The following table holds the minimum direct gap, mean nearest-neighbour distance and formation energy of 8 crystals that contain oxygen. The values come from calculations in Quantum ESPRESSO with PBE+D3. Unlike the other columns, the mean atomic mass comes directly from the formula.

```
crystal  structure  minimum direct gap (eV)  mean nearest-neighbour distance (Å)  formation energy (eV/atom)  mean atomic mass (u)
Ge2CO2       I-4m2                      1.5                                 1.85                      -0.695                    38
GeO2      I4_1/amd                      2.7                                 1.88                      -1.609                    35
GeO2        P3_121                      3.4                                 1.76                      -1.644                    35
GeO2        rutile                      1.4                                 1.90                      -1.677                    35
SiO2        rutile                      5.3                                 1.77                      -2.690                    20
SiO2      P4_12_12                      5.7                                 1.62                      -2.802                    20
SiO2        P3_221                      6.1                                 1.62                      -2.811                    20
La2O3        P-3m1                      4.0                                 2.43                      -3.440                    65
```

Of all entries, SiO2 (P3_221) has the largest minimum direct gap (6.1 eV) and GeO2 (rutile) the smallest minimum direct gap (1.4 eV). Across the table, the minimum direct gap mostly decreases as the formation energy increases. GeO2 (I4_1/amd) and GeO2 (rutile) depart from this tendency. The formation energy of GeO2 (I4_1/amd) is higher (-1.609 eV/atom against -1.677 eV/atom), but its minimum direct gap is larger (2.7 eV against 1.4 eV). For the 3 crystals that contain silicon, the mean minimum direct gap is 5.7 eV. The remaining entries average 2.6 eV.